For 11 crystals that contain selenium, the table gives the volume per atom and effective electron mass that PBEsol calculations in SIESTA yield.

```
crystal           structure  volume per atom (Å³)  electron mass (mₑ)
K2Se           antifluorite                  36.2                0.31
HgPbSe2                P3m1                  33.8                0.16
TaNbTl6Se8            P-43m                  30.0                1.13
ZnPbSe2              P6_3mc                  29.7                0.84
Mg6Te3SeS2               Cm                  28.6                0.20
SiSe2              P4_12_12                  25.4                0.48
Ga2CdSe4                I-4                  25.2                0.13
Mg2Zn5CdSe8             R3m                  24.5                0.11
Mg3Zn2CdSe3S3            Cm                  23.8                0.16
Zn4TeSe3                 Cm                  23.6                0.10
MgZn5Se6               P3m1                  23.6                0.11
```

When we move to crystals whose effective electron mass is larger, the volume per atom mostly becomes larger too. Compare SiSe2 with HgPbSe2: the effective electron mass is 0.48 mₑ for SiSe2 and 0.16 mₑ for HgPbSe2, while the volume per atom is 25.4 Å³ and 33.8 Å³. So the crystal with the larger effective electron mass here has the smaller volume per atom.